Table of densities of states near the Fermi level for crystals of two elements

The table below lists the densities of states near the Fermi level of 9 crystals of two elements, as calculated with optPBE-vdW in VASP. The mean atomic mass listed for each crystal is fixed by its formula rather than computed.

| crystal | structure | mean atomic mass (u) | DOS within 0.2 eV of the Fermi level (states/eV per atom) |
|---|---|---|---|
| SnSe2 | R3m | 92.22 | 0.438 |
| TaSi2 | Fddd | 79.04 | 0.254 |
| CoGe | C2/m | 65.78 | 0.575 |
| CO | zinc blende | 14.00 | 0.261 |
| NbO2 | R3m | 41.63 | 0.802 |
| Pt3Sn | P6_3/mmc | 175.99 | 0.581 |
| Ni3Sn | P6_3/mmc | 73.70 | 0.642 |
| FeNi | P4/mmm | 57.27 | 0.645 |
| VW | Fd-3m | 117.39 | 0.939 |

The lowest density of states near the Fermi level was calculated for TaSi2, 0.254 states/eV per atom, whereas VW reaches the highest density of states near the Fermi level in the set, 0.939 states/eV per atom. For the crystals listed here, the mean atomic mass and the density of states near the Fermi level appear to be unrelated.